The values in the following table are longitudinal speed of sound and band gap for 10 crystals that contain zinc, all computed with r2SCAN in the unnamed plane-wave code.

| crystal | longitudinal speed of sound (km/s) | band gap (eV) |
|---|---|---|
| HgZnTe2 (P-4m2) | 3.193 | 0.5 |
| ZnCd3Te2SeS (Cm) | 3.647 | 1.0 |
| Zn5CdTe5S (P3m1) | 3.798 | 0.7 |
| Zn3CdTe2Se2 (Fmm2) | 3.897 | 1.2 |
| YZn2 (cubic Laves) | 4.571 | 0.0 |
| ZnSiSbAs (I2_12_12_1) | 4.902 | 0.7 |
| Zn2SiGeAs4 (I-4) | 5.183 | 1.0 |
| ZnO (zinc blende) | 5.979 | 1.1 |
| Mg4ZnCdO6 (Pm) | 7.561 | 3.2 |
| ZnAl2O4 (spinel) | 8.817 | 4.8 |

There is a tendency for longitudinal speed of sound and band gap to go up together, with some exceptions. Compare YZn2 and ZnCd3Te2SeS: longitudinal speed of sound 4.571 km/s and 3.647 km/s, band gap 0.0 eV and 1.0 eV. Here the crystal with the higher longitudinal speed of sound has the smaller band gap, against the trend. Among the 3 crystals that contain oxygen, the mean longitudinal speed of sound is 7.452 km/s, compared with 4.170 km/s for the remaining ones.